**The reflectance at 589 nm, density and band gap of crystals that contain phosphorus from calculation**

The table lists the reflectance at 589 nm, density and band gap of 10 crystals that contain phosphorus, calculated with r2SCAN in VASP.

| crystal | structure | reflectance at 589 nm (%) | density (g/cm³) | band gap (eV) |
|---|---|---|---|---|
| TaP | I4_1md | 47.41 | 11.17 | 0.000 |
| CdPbP2 | P-4m2 | 32.29 | 5.85 | 0.000 |
| CdGeP2 | P-4m2 | 30.45 | 4.56 | 0.000 |
| CdSiP2 | P-4m2 | 30.29 | 3.96 | 0.741 |
| CuSiPS | R3m | 31.12 | 3.64 | 0.363 |
| Ba3P2S8 | P-3m1 | 17.03 | 3.61 | 2.428 |
| Si3Sn3P8 | Pm | 39.35 | 3.46 | 0.000 |
| CaMg2PN | P4/mmm | 28.61 | 2.68 | 0.641 |
| MgP4 | P2_1/c | 31.68 | 2.51 | 0.776 |
| MgSiP2 | I-42d | 27.20 | 2.28 | 1.620 |

The reflectance at 589 nm ranged from 17.03 % for Ba3P2S8 to 47.41 % for TaP. Across the table, the band gap mostly decreased where the reflectance at 589 nm increased. One deviation concerned MgP4 and CdGeP2. Although MgP4 had the higher reflectance at 589 nm, with 31.68 % against 30.45 %, its band gap (0.776 eV) was larger than that of CdGeP2 (0.000 eV).